Summary of bulk modulus and mean nearest-neighbour distance across crystals of the CsCl type

For 11 crystals of the CsCl type, the table lists bulk modulus and mean nearest-neighbour distance. These are calculated values, obtained with AM05 in SIESTA.

\begin{tabular}{lrr}
\hline
crystal & bulk modulus (GPa) & mean nearest-neighbour distance (Å) \\
\hline
FeCo & 227.6 & 2.42 \\
AlCo & 194.6 & 2.45 \\
AlRh & 211.6 & 2.58 \\
LiAu & 72.6 & 2.65 \\
HfCu & 153.3 & 2.76 \\
CdAu & 122.8 & 2.88 \\
LuAu & 114.6 & 3.01 \\
SrTl & 28.1 & 3.51 \\
SrMg & 21.3 & 3.58 \\
CsBr & 14.4 & 3.73 \\
CsI & 11.6 & 3.97 \\
\hline
\end{tabular}

- Of all the crystals here, CsI has the largest mean nearest-neighbour distance (3.97 Å) and FeCo the smallest (2.42 Å).
- Broadly, the higher the bulk modulus, the smaller the mean nearest-neighbour distance, though the rule is not strict.
- There are exceptions, such as CdAu compared with LiAu. The bulk modulus is higher for CdAu, at 122.8 GPa rather than 72.6 GPa, and yet the mean nearest-neighbour distance is larger, at 2.88 Å rather than 2.65 Å.